Band gap and effective electron mass, crystals that contain tin

Calculated band gap and effective electron mass for 10 crystals that contain tin. Method SCAN, program VASP 6.6.1. Geometry from a prior relaxation with r2SCAN. Mean atomic mass: taken from the formula, not computed.

```
crystal               mean atomic mass (u)  band gap (eV)  electron mass (mₑ)
TiSi2Ge4SnO16 (Pmm2)                    32          2.191                1.31
Si5SnN8 (Pm)                            27          3.469                0.52
Sn2OF5 (C2/m)                           44          2.463                0.49
GeSn3O8 (P312)                          46          2.756                0.46
SnAs2H5CI3 (Amm2)                       56          0.893                0.45
SiGe4SnC6 (Cm)                          42          1.527                0.32
NaLaSn2O6 (P4/mmm)                      50          2.308                0.24
Cd2Sn3O8 (C2/m)                         55          1.721                0.23
HfSn3O8 (Cmmm)                          55          1.486                0.22
Cs2SnAs2 (Ibam)                        107          1.185                0.21
```

In most rows a higher mean atomic mass goes with a smaller effective electron mass. Exception: GeSn3O8 has the higher mean atomic mass (46 u vs 42 u for SiGe4SnC6), but its effective electron mass is larger (0.46 mₑ vs 0.32 mₑ). TiSi2Ge4SnO16 has the largest effective electron mass in the table, 1.31 mₑ. Cs2SnAs2 has the smallest, 0.21 mₑ.

Calculations like these say nothing about whether each crystal can actually be made. Some of them exist only on paper.